This table gives computed density and formation energy for 14 crystals that contain palladium. The calculations used PBEsol as implemented in Quantum ESPRESSO 7.5.

<table>
<tr><th>crystal</th><th>structure</th><th>density (g/cm³)</th><th>formation energy (eV/atom)</th></tr>
<tr><td>Ni3Pd3Si2</td><td>Pmmm</td><td>9.38</td><td>−0.4365</td></tr>
<tr><td>Co11Pd3</td><td>P3m1</td><td>9.98</td><td>0.0761</td></tr>
<tr><td>TiAl2Pd3</td><td>P-3m1</td><td>8.03</td><td>−0.8104</td></tr>
<tr><td>Ni2PdSn</td><td>Heusler</td><td>10.48</td><td>−0.2505</td></tr>
<tr><td>Pd3PtAs8</td><td>R-3</td><td>8.59</td><td>−0.3896</td></tr>
<tr><td>Pd2Pb3</td><td>P-3m1</td><td>12.01</td><td>−0.1507</td></tr>
<tr><td>PdSe2</td><td>Pa-3</td><td>7.53</td><td>−0.2937</td></tr>
<tr><td>FeNi2Pd</td><td>R3m</td><td>9.78</td><td>0.0574</td></tr>
<tr><td>In2AuPd2</td><td>P3m1</td><td>11.27</td><td>−0.4109</td></tr>
<tr><td>TiPdSi</td><td>P4/nmm</td><td>6.64</td><td>−0.4259</td></tr>
<tr><td>Cd3Pd</td><td>Cu3Au type</td><td>10.19</td><td>−0.2328</td></tr>
<tr><td>PdPtAs4</td><td>P2_1/c</td><td>9.29</td><td>−0.4367</td></tr>
<tr><td>ZrPdSi2</td><td>Pmc2_1</td><td>6.59</td><td>−0.5808</td></tr>
<tr><td>SrFePdGe2</td><td>I-4m2</td><td>7.07</td><td>−0.4985</td></tr>
</table>

Among these crystals, the formation energy is highest for Co11Pd3 (0.0761 eV/atom). It is lowest for TiAl2Pd3 (−0.8104 eV/atom). A higher formation energy usually goes with a higher density in this set. An exception appears for PdSe2 and Ni3Pd3Si2. Their formation energies are −0.2937 eV/atom and −0.4365 eV/atom, so the formation energy of PdSe2 is higher. Their densities are 7.53 g/cm³ and 9.38 g/cm³, so the density of PdSe2 is lower.